Computed values of Fermi velocity and degree of spin polarisation near the Fermi level for crystals of two elements

For this report I calculated the Fermi velocity and degree of spin polarisation near the Fermi level of 12 crystals of two elements with LDA, using PySCF, and the results are collected in the table. All structures were taken from an earlier relaxation with PBEsol. I did not calculate the mean atomic mass, since it can be worked out from the chemical formula alone.

| crystal | structure | mean atomic mass (u) | mean Fermi velocity (×10⁵ m/s) | degree of spin polarisation (%) |
|---|---|---|---|---|
| HoSb | rock salt | 143.3 | 0.3 | 97.9 |
| DyP | rock salt | 96.7 | 0.4 | 97.2 |
| PrAs | rock salt | 107.9 | 0.3 | 96.5 |
| FeO | P4_2/mmc | 35.9 | 1.6 | 70.3 |
| CoCu | WC type | 61.2 | 3.1 | 68.9 |
| FeCu | P4/mmm | 59.7 | 3.6 | 62.9 |
| CrSe | NiAs type | 65.5 | 3.4 | 45.7 |
| FePt | P4/mmm | 125.5 | 5.1 | 36.5 |
| GdAg | CsCl type | 132.6 | 4.4 | 27.7 |
| GdCd | CsCl type | 134.8 | 4.3 | 16.9 |
| CoW | R-3m | 121.4 | 4.3 | 11.9 |
| CrS | NiAs type | 42.0 | 3.3 | 2.1 |

I found the highest degree of spin polarisation near the Fermi level for HoSb, at 97.9 %, while the lowest belongs to CrS, at 2.1 %. In general I found that a higher Fermi velocity goes together with a lower degree of spin polarisation near the Fermi level, but not in every case. I noticed at least one case that does not fit. With 5.1 ×10⁵ m/s, the Fermi velocity of FePt is higher than the 3.3 ×10⁵ m/s of CrS, but the degree of spin polarisation near the Fermi level of FePt is higher, at 36.5 % against 2.1 %.